Calculated ionisation energy, electron affinity and effective hole mass for sheets that contain selenium

Calculated ionisation energy, electron affinity and effective hole mass for 11 sheets that contain selenium are tabulated here. Method: r2SCAN, program: VASP 6.6.1. These calculations use structures previously relaxed with PBEsol.

```
crystal      ionisation energy (eV)  electron affinity (eV)  hole mass (mₑ)
Sn2TeSe                       4.015                   3.340            0.09
Zr3HfSe6S2                    5.951                   5.220            0.20
Hf3Se2S4                      6.102                   5.030            0.21
Zr3Se2S4                      6.176                   5.230            0.22
ZrSeS                         6.148                   5.206            0.22
Zr8TeSe3S12                   6.028                   5.256            0.23
ScSbTe2Se                     5.170                   4.620            0.39
Sn3Se2S4                      6.443                   5.152            0.41
Ti2Se3S                       6.352                   5.677            0.48
HfSn3Se6S2                    6.389                   5.797            0.52
GeSnSb4Se8                    5.223                   4.703            0.83
```

The ionisation energy is highest for Sn3Se2S4 and lowest for Sn2TeSe, at 6.443 eV and 4.015 eV. Where the electron affinity is larger, the ionisation energy is higher in most cases. Zr8TeSe3S12 and Sn3Se2S4 run against this: Zr8TeSe3S12 has the larger electron affinity (5.256 eV against 5.152 eV), yet its ionisation energy is lower, 6.028 eV against 6.443 eV. Of the entries, 8 contain sulfur. Their ionisation energy averages 6.199 eV, that of the others 4.803 eV.